### Band gaps in a set of crystals that contain arsenic

I calculated the band gaps of 12 crystals that contain arsenic with r2SCAN+D3(BJ) in VASP and list the results in the table below. The structures used here had been relaxed beforehand with PBE, a different method. The mean atomic mass is taken from the formula of each crystal and does not come from the computations.

| crystal | structure | band gap (eV) | mean atomic mass (u) |
|---|---|---|---|
| Al5In3As2P6 | C2 | 1.90 | 50.94 |
| Al3AsP2 | I-4m2 | 1.86 | 36.30 |
| Al3Ga3As4P2 | Pmn2_1 | 1.81 | 54.31 |
| Ga5AsP4 | Cm | 1.72 | 54.74 |
| AlGa3As2P2 | Pmm2 | 1.54 | 55.99 |
| Ga4As3P | I-42m | 0.95 | 66.83 |
| Ga3SbAsP | Cm | 0.51 | 72.80 |
| In2SbAs | Pmm2 | 0.00 | 106.58 |
| GaIn3Sb2As2 | R3m | 0.00 | 100.94 |
| ZnGeAs2 | P-4m2 | 0.00 | 71.96 |
| In2AsN | P3m1 | 0.00 | 79.64 |
| In4SbAs2N | Pm | 0.00 | 93.11 |

I find a mean band gap of 1.47 eV for the 7 crystals that contain phosphorus, and of 0.00 eV for all others. As a rule, though not without exceptions, the crystals with a higher mean atomic mass are those whose band gap is smaller. An exception: Al5In3As2P6 has a higher mean atomic mass than Al3AsP2 (50.94 u against 36.30 u), yet its band gap of 1.90 eV is larger than the 1.86 eV of Al3AsP2.